Computed density of states near the Fermi level and work function of selected films with (100) faces

This table collects calculated density of states near the Fermi level and work function for 13 films with (100) faces. All values come from r2SCAN calculations carried out in the unnamed code.

```
crystal	crystal structure	film	DOS within 0.2 eV of the Fermi level (states/eV per atom)	work function (eV)
BaSi(100)	Cmcm	7.4 Å	0.75	3.1
LaMg2Zn2(100)	I4/mmm	8.6 Å	0.74	3.3
Ti2NbSi3(100)	–	11 Å, Nb at the surface	0.57	3.7
Nb5W2(100)	I4/mmm	6.4 Å	1.09	3.7
ZrTi2O(100)	Cmmm	4.7 Å	1.04	3.8
ThPt2Si2(100)	P4/nmm	8.5 Å	0.54	4.0
YNi2B2C(100)	I4/mmm	7.0 Å	0.45	4.1
Al4CuRu(100)	I422	5.9 Å	0.60	4.1
Ti2Pt6Si3Ge(100)	–	8 Å, Ti at the surface	0.47	4.6
TaWN2(100)	Imm2	7.3 Å	0.40	4.7
NiSi(100)	Pmmn	8.8 Å	0.36	4.9
IrSi(100)	–	8 Å, Si at the surface	0.55	5.1
Ti3Ir3S2O10(100)	–	10 Å, S at the surface	0.55	6.4
```

On the whole, the density of states near the Fermi level is lower where the work function is larger. The tendency does not hold for IrSi(100) and YNi2B2C(100). With a work function of 5.1 eV, IrSi(100) exceeds YNi2B2C(100) (4.1 eV), while its density of states near the Fermi level of 0.55 states/eV per atom is higher than the 0.45 states/eV per atom of YNi2B2C(100). The density of states near the Fermi level ranges from 0.36 states/eV per atom for NiSi(100) to 1.09 states/eV per atom for Nb5W2(100).